### Computed substitution energy and maximum gap near the Fermi level for lead-doped crystals

The substitution energy and maximum gap near the Fermi level shown here for 8 lead-doped crystals were not measured but calculated, with PBE+D3(BJ) as implemented in GPAW.

```
crystal         crystal structure                                                              defect  substitution energy (eV)  max. gap near the Fermi level (eV)
GaInS2                     P6_3mc                                          Pb-doped, cell of 32 atoms                     1.583                                 0.4
Ga3InS4                      P3m1                                          Pb-doped, cell of 32 atoms                     1.669                                 0.4
MnBi2Te4                     R-3m                                          Pb-doped, cell of 28 atoms                    -0.385                                 0.5
Al4Se3S                      P3m1  Pb-doped, +3% biaxial strain in the (0001) plane, cell of 32 atoms                     1.831                                 0.7
Al2Cu2Bi2S3Cl8             P6_3/m                                          Pb-doped, cell of 34 atoms                    -0.249                                 1.0
Al2SeS                        R3m                                          Pb-doped, cell of 28 atoms                     2.120                                 1.2
Sb2SeSI2                   P2_1/m                                          Pb-doped, cell of 24 atoms                     0.187                                 1.4
BiSBr                        Pnma                                          Pb-doped, cell of 24 atoms                     0.891                                 1.8
```

The values in the table gave no indication that the maximum gap near the Fermi level depended on the substitution energy in a systematic way.